### Data brief: minimum direct gaps of crystals of four elements

Calculated values of minimum direct gaps are given for 9 crystals of four elements. The calculations used evGW0@r2SCAN in VASP. Each structure had first been relaxed with HSE06. The mean atomic mass is not a calculated result but follows from the formula.

| crystal | structure | mean atomic mass (u) | minimum direct gap (eV) |
|---|---|---|---|
| Zr2TiGeO8 | Cmm2 | 35.91 | 4.3 |
| BaSrTi2O6 | Pmm2 | 41.67 | 4.5 |
| Zr2HfTiO8 | Cmm2 | 44.73 | 5.0 |
| CaAl4As4Se | R3m | 52.67 | 2.3 |
| Ga2BAs2P | Imm2 | 55.18 | 1.4 |
| ZnAl4As4Se | R3m | 55.20 | 2.8 |
| Al2CuAsSe2 | I-4m2 | 58.40 | 1.6 |
| Ga2Cu2Se3S | C2 | 66.94 | 1.1 |
| Be2Cd3Se4S | I-4m2 | 70.32 | 2.2 |

Of all the entries, Zr2HfTiO8 has the largest minimum direct gap, at 5.0 eV. The smallest minimum direct gap, 1.1 eV, is found for Ga2Cu2Se3S. The mean atomic mass and the minimum direct gap broadly run in opposite directions: crystals with a higher mean atomic mass generally have a smaller minimum direct gap.

For Zr2HfTiO8 and Zr2TiGeO8 the order is different: Zr2HfTiO8 has the higher mean atomic mass (44.73 u versus 35.91 u), while its minimum direct gap (5.0 eV) is larger than that of Zr2TiGeO8 (4.3 eV). The mean minimum direct gap is 4.6 eV over the 3 crystals that contain oxygen and 1.9 eV over the remainder.